Crystals of space group Cm, calculated mean nearest-neighbour distance, band gap and effective hole mass

This table contains 8 crystals of space group Cm and their mean nearest-neighbour distance, band gap and effective hole mass, each calculated with WC in SIESTA 5.4.2. It is not clear from such calculations that all of these crystals can be made, and some of them are purely hypothetical.

| crystal | mean nearest-neighbour distance (Å) | band gap (eV) | hole mass (mₑ) |
|---|---|---|---|
| Ta2O5 | 1.9353 | 3.02 | 2.194 |
| Sc4AlIn3N8 | 2.2112 | 1.00 | 0.502 |
| Al5SbAs3P | 2.4561 | 0.72 | 0.330 |
| Al4SbP3 | 2.4098 | 0.62 | 0.279 |
| Mg3ZnCd2Te6 | 2.7404 | 1.38 | 0.255 |
| Al4In2As3P3 | 2.4329 | 1.46 | 0.233 |
| Zn7Te5SeS | 2.4978 | 1.12 | 0.219 |
| GaAlAs2 | 2.4665 | 1.05 | 0.152 |

Where the mean nearest-neighbour distance is larger, the effective hole mass is usually smaller. The tendency does not hold for Mg3ZnCd2Te6 and GaAlAs2. Although Mg3ZnCd2Te6 has the larger mean nearest-neighbour distance, 2.7404 Å compared with 2.4665 Å, its effective hole mass of 0.255 mₑ is larger than the 0.152 mₑ of GaAlAs2. The largest mean nearest-neighbour distance in the table belongs to Mg3ZnCd2Te6, at 2.7404 Å. The smallest mean nearest-neighbour distance belongs to Ta2O5, at 1.9353 Å.